Here are the formation energies of 11 crystals of space group P4/mmm, as obtained from r2SCAN calculations with VASP. The mean atomic mass follows from the formula alone and was not computed.

```
crystal,mean atomic mass (u),formation energy (eV/atom)
PdPtW6,176,0.140
GaAu5P,155,0.101
SnPbSe2,121,-0.555
PtRhMo6,109,0.009
SrLaPd4Ge4,94,-0.812
TiAlAg2,73,-0.037
LiAsSe2,60,-0.514
Ti3Ga,53,-0.260
Al4Ni3Rh,48,-0.791
Cu2ClF,45,-0.703
Mg2ZnGeO4,31,-1.933
```

There is a tendency for the mean atomic mass to be higher where the formation energy is higher. TiAlAg2 has a higher formation energy than SnPbSe2 (-0.037 eV/atom vs. -0.555 eV/atom), yet the mean atomic mass of TiAlAg2 is lower: 73 u vs. 121 u. Of all entries, PdPtW6 has the highest formation energy (0.140 eV/atom), while the formation energy of Mg2ZnGeO4 is lowest (-1.933 eV/atom).